## Band gap and volume per atom of crystals that contain oxygen

Each of the 6 crystals that contain oxygen in this table has its band gap and volume per atom from an LDA calculation run in CP2K.

| crystal | band gap (eV) | volume per atom (Å³) |
|---|---|---|
| GaMoO4 (Cmmm) | 0.00 | 10.3 |
| ZrTiO4 (P2_1/m) | 2.89 | 10.4 |
| ZrTi3O8 (P-4m2) | 2.00 | 11.7 |
| MoSnO5 (Amm2) | 0.00 | 13.6 |
| Bi2SO2 (I4/mmm) | 0.61 | 17.3 |
| CsK3Ag4O4 (Imm2) | 1.48 | 21.8 |

The largest volume per atom in the table belongs to CsK3Ag4O4, at 21.8 Å³, and the smallest volume per atom to GaMoO4, at 10.3 Å³. Set against each other, the band gaps and volumes per atom of these crystals scatter without a clear pattern.